**Maximum atomic spin moments across a set of crystals that contain titanium**

We calculated the maximum atomic spin moments of 11 crystals that contain titanium with PBE, running the calculations in FLEUR MaX-R8.1. The table gathers the results. Unlike the other values, the mean atomic mass is simply worked out from the formula of each crystal.

```
crystal               mean atomic mass (u)  max. spin moment of an atom (μB)
Ti2Al2Ni2CuRu (P4mm)                    54                             0.209
TiAu (Pmma)                            122                             0.690
TiAl2Co (Heusler)                       40                             0.712
Zr2Ti (P6_3/mmc)                        77                             0.863
Zr2TiGe (Heusler)                       76                             0.928
Zr2TiZn (R-3m)                          74                             1.153
TiRuPb2O6 (I4/m)                        66                             1.225
Sr2TiRuO6 (I4/m)                        42                             1.243
Li2Ti (P6_3/mmc)                        21                             1.555
TiFeO3 (R32)                            30                             3.595
ScTiFe2O6 (R3)                          30                             3.821
```

As a rough rule, crystals with a higher mean atomic mass tend to have a smaller maximum atomic spin moment. Zr2Ti and Ti2Al2Ni2CuRu run against this tendency. Zr2Ti has the higher mean atomic mass of the two (77 u and 54 u), while its maximum atomic spin moment is larger (0.863 μB and 0.209 μB). Of all the crystals listed, ScTiFe2O6 has the largest maximum atomic spin moment and Ti2Al2Ni2CuRu the smallest maximum atomic spin moment, with 3.821 μB and 0.209 μB. Splitting the table helps here. Crystals that contain oxygen, 4 in all, average 2.471 μB in maximum atomic spin moment, and the rest average 0.873 μB.